Table of films that contain silver with computed ionisation energy, band gap and electron affinity

We computed ionisation energy, band gap and electron affinity with PBE in VASP 6.6.1 for 8 films that contain silver, and the table gives the results. The structures used here had already been relaxed with PBEsol.

```
crystal        crystal structure                     film  ionisation energy (eV)  band gap (eV)  electron affinity (eV)
NaAgO(110)          half-Heusler                    5.9 Å                     3.7          0.406                     3.3
K2AgF3(110)                    –  11 Å, Ag at the surface                     6.3          2.014                     4.3
Ag8SO3(111)                    –   11 Å, S at the surface                     5.1          0.653                     4.5
AgBr(11-20)             wurtzite                    4.4 Å                     5.8          2.152                     3.7
AgHF2(11-20)                R-3m                    3.7 Å                     6.4          2.527                     3.9
LiAgSe(100)                 P2_1                   12.3 Å                     4.9          1.350                     3.6
LiAg2Br3(010)               Cmmm                    8.4 Å                     4.9          0.967                     4.0
CuAgS(100)                  Cmcm                    3.9 Å                     5.3          2.358                     3.0
```

Looking at the ionisation energy, AgHF2(11-20) sits at the top with 6.4 eV, while NaAgO(110) is at the bottom with 3.7 eV. If you compare crystals two at a time, the one with the higher ionisation energy mostly also has the larger band gap. Look at K2AgF3(110) and CuAgS(100) to see that the rule is not strict: K2AgF3(110) has a higher ionisation energy (6.3 eV against 5.3 eV), but a smaller band gap (2.014 eV against 2.358 eV).